I ran LDA calculations in SIESTA 5.4.2 on 10 crystals that contain oxygen, and the table below collects their effective electron mass and shear modulus.

```
crystal,structure,electron mass (mₑ),shear modulus (GPa)
YAgO2,R-3m,0.61,31
Sr2ZrSnO6,C2/m,0.49,74
BaO,rock salt,0.46,42
BaSrScTaO6,F-43m,0.51,112
SrHfO3,cubic perovskite,0.44,115
SiSn6O8,F-43m,0.45,21
ZnGa4CdO8,F-43m,0.23,69
TaAgO3,cubic perovskite,0.33,101
GaPb2SbO6,P4/mmm,0.20,101
TiSnPb2O6,Fm-3m,0.28,67
```

For shear modulus, the range runs from 21 GPa for SiSn6O8 up to 115 GPa for SrHfO3. I find no clear link between the shear modulus and the effective electron mass for these crystals. For the 3 entries that contain strontium, the mean shear modulus comes to 100 GPa. For the others it is 62 GPa.